### Elastic constant C12, Poisson's ratio and formation energy across crystals that contain gallium

The elastic constant C12, Poisson's ratio and formation energy in this table came from PET-OMat-S calculations run in UPET 0.3.1, one for each of the 12 crystals that contain gallium.

```
crystal,structure,C12 (GPa),Poisson's ratio,formation energy (eV/atom)
Sc2Ga2InN5,R-3m,124.8,0.2746,-0.70
AlGaIrRu,P4mm,139.1,0.2887,-0.60
ZrGaAu,half-Heusler,96.7,0.3240,-0.57
Al3GaFeNi3,P4mm,131.8,0.3105,-0.51
GaB3SbN3,R3m,71.5,0.2909,-0.43
AlGa6As4P3,R3m,38.5,0.2390,-0.38
Ga7As3P4,R3m,38.4,0.2328,-0.37
AlGa2In2P5,R3m,41.9,0.2628,-0.36
Ga5As4P,R3m,36.4,0.2379,-0.34
AlGaBiP,P3m1,34.7,0.3079,-0.13
GaIn2AsN2,P3m1,64.1,0.3256,0.05
Ga7Mo,Fm-3m,71.4,0.4604,0.10
```

Of all the crystals, Ga7Mo had the highest formation energy, 0.10 eV/atom, and Sc2Ga2InN5 had the lowest formation energy, -0.70 eV/atom. As a tendency rather than a strict rule, the crystals with the higher formation energies had the lower elastic constants C12. Take Ga7Mo and Ga7As3P4. Ga7Mo had a higher formation energy (0.10 eV/atom vs. -0.37 eV/atom) but a higher elastic constant C12 (71.4 GPa vs. 38.4 GPa), which went against the trend.